# Calculated distance to the site's neighbours and change in volume per atom for bismuth-doped crystals that contain selenium

We ran PBE+D3(BJ) calculations in VASP 6.6.1 on 19 bismuth-doped crystals that contain selenium, and what you see in the table are the resulting distance to the site's neighbours and change in volume per atom.

| crystal | crystal structure | defect | mean distance to neighbours (Å) | change in volume (%) |
|---|---|---|---|---|
| Hf2Sn2Se5S3 | Pm | Bi-doped, cell of 24 atoms | 3.1595 | 2.255 |
| Sb4Te3Se3 | P1 | Bi-doped, cell of 30 atoms | 3.0917 | -0.659 |
| PtSnSeS3 | P3m1 | Bi-doped, −0.8% biaxial strain in the (0001) plane, cell of 24 atoms | 3.0627 | 2.247 |
| Hf4Se7S | Cm | Bi-doped, cell of 24 atoms | 3.0450 | 1.087 |
| TaWTe2Se2 | P3m1 | Bi-doped, cell of 24 atoms | 3.0219 | -0.511 |
| Sb2Te2Se | R-3m | Bi-doped, cell of 35 atoms | 3.0139 | -0.023 |
| In2TeSe | R3m | Bi-doped, cell of 28 atoms | 2.8920 | 1.109 |
| W3MoSe6S2 | Pm | Bi-doped, cell of 24 atoms | 2.8780 | 1.996 |
| W2SeS3 | Pmn2_1 | Bi-doped, cell of 24 atoms | 2.8757 | 2.741 |
| W3MoSe8 | Pmm2 | Bi-doped, cell of 24 atoms | 2.8716 | 2.160 |
| TiSnSe4 | P2/m | Bi-doped, cell of 24 atoms | 2.8608 | 1.210 |
| HfPtSnSe6 | P3m1 | Bi-doped, cell of 36 atoms | 2.8374 | 0.571 |
| SnSe2 | P6_3mc | Bi-doped, −3% biaxial strain in the (0001) plane, cell of 24 atoms | 2.8100 | 0.019 |
| HfSnSe2S2 | P3m1 | Bi-doped, cell of 24 atoms | 2.7641 | 1.610 |
| Zr2TiSe3S3 | P3m1 | Bi-doped, cell of 36 atoms | 2.7604 | 1.286 |
| Se | P3_121 | Bi-doped, +3% biaxial strain in the (0001) plane, cell of 27 atoms | 2.7550 | 0.338 |
| TaWSe3S | P3m1 | Bi-doped, cell of 24 atoms | 2.7397 | 4.396 |
| NbWSeS3 | P3m1 | Bi-doped, cell of 24 atoms | 2.7247 | 3.872 |
| Ga2TeSe | R3m | Bi-doped, −1% biaxial strain in the (0001) plane, cell of 28 atoms | 2.6933 | -0.338 |

Knowing the change in volume per atom of a crystal in this table doesn't really tell you much about its distance to the site's neighbours.